Calculated surface energy and mean nearest-neighbour distance of films that contain copper

For 10 films that contain copper, surface energy and mean nearest-neighbour distance were calculated with MACE-MPA-0 using MACE. The results are given below.

```
crystal             crystal structure    film  surface energy (J/m²)  mean nearest-neighbour distance (Å)
Ca2CuO3(010)                     Immm   3.8 Å                  0.977                                 2.04
Ba2CuO3(001)                     Immm  12.9 Å                  0.420                                 2.21
CoNiCu(100)                      I4mm   4.9 Å                  2.036                                 2.37
CoCuSbAs(11-20)                  P3m1   5.7 Å                  0.791                                 2.38
CuAgGeSe3(010)                     Cm   4.1 Å                  0.193                                 2.39
Ni6Cu2AuSn3(10-10)              P-3m1   3.6 Å                  1.265                                 2.45
NiCu2Ag(100)                    I-4m2   3.7 Å                  1.153                                 2.49
CeCu2Si2(100)                  I4/mmm   6.0 Å                  1.450                                 2.51
Ga2Cu(110)               antifluorite   6.1 Å                  0.739                                 2.54
InCuTe2(110)                    I-42d   6.5 Å                  0.274                                 2.62
```

Of all entries, CoNiCu(100) shows the highest surface energy (2.036 J/m²) and CuAgGeSe3(010) the lowest (0.193 J/m²). In this table, mean nearest-neighbour distance and surface energy appear unrelated. Of the crystals listed, 3 contain nickel. Their mean surface energy is 1.485 J/m², against 0.692 J/m² for the others.